Calculated density, volume per atom and formation energy of crystals that contain hafnium

For 19 crystals that contain hafnium, density, volume per atom and formation energy were calculated with PET-OMAD-S in UPET 0.3.1 and are tabulated below. The mean atomic mass is taken from the formula rather than computed.

| crystal | structure | density (g/cm³) | volume per atom (Å³) | formation energy (eV/atom) | mean atomic mass (u) |
|---|---|---|---|---|---|
| Hf2Ti5N7 | Immm | 8.3 | 9.939 | −1.93 | 49.60 |
| Hf2NbN3 | Cmcm | 12.2 | 11.114 | −1.70 | 81.98 |
| Hf3BN2 | Immm | 13.1 | 12.134 | −1.55 | 95.72 |
| Hf5SiN8 | R-3m | 10.0 | 12.194 | −1.53 | 73.76 |
| HfTi3N2 | Amm2 | 7.6 | 12.802 | −1.44 | 58.35 |
| Zr2Hf3TiC3N3 | P31m | 10.0 | 11.653 | −1.31 | 70.32 |
| Hf4C3N | Pm-3m | 13.2 | 12.013 | −1.31 | 95.50 |
| HfSi2N4 | P2_1/m | 5.6 | 12.246 | −1.28 | 41.53 |
| Hf3SiGe2N8 | Pm | 6.9 | 14.020 | −0.98 | 58.63 |
| ZrHf2C3 | I4/mmm | 10.8 | 12.410 | −0.98 | 80.71 |
| Zr3Hf2C5 | R-3m | 9.2 | 12.533 | −0.96 | 69.07 |
| HfTi3Si4 | P2_1/m | 6.0 | 15.103 | −0.85 | 54.30 |
| HfTa2C3 | I4/mmm | 14.1 | 11.306 | −0.82 | 96.07 |
| MgHfAs2 | R-3m | 7.3 | 20.116 | −0.80 | 88.16 |
| Hf3Pd5 | P4/mmm | 13.2 | 16.830 | −0.79 | 133.45 |
| Hf5Te4 | I4/m | 11.1 | 23.423 | −0.70 | 155.87 |
| Hf3Al3C5 | P6_3/mmc | 8.7 | 11.749 | −0.62 | 61.50 |
| Hf7NbSi8 | Pmmm | 9.6 | 16.988 | −0.52 | 97.94 |
| ScHfGa2Mo2 | Amm2 | 9.0 | 17.081 | −0.33 | 92.47 |

Broadly, a crystal with a higher formation energy also has a larger volume per atom. This does not hold for HfTa2C3 and HfTi3N2. Although HfTa2C3 has the higher formation energy (−0.82 eV/atom against −1.44 eV/atom), its volume per atom of 11.306 Å³ is smaller than the 12.802 Å³ of HfTi3N2.

Values of volume per atom run from 9.939 Å³ (Hf2Ti5N7) up to 23.423 Å³ (Hf5Te4). For the 9 entries that contain nitrogen, the mean volume per atom comes to 12.013 Å³, compared with 15.754 Å³ for the rest.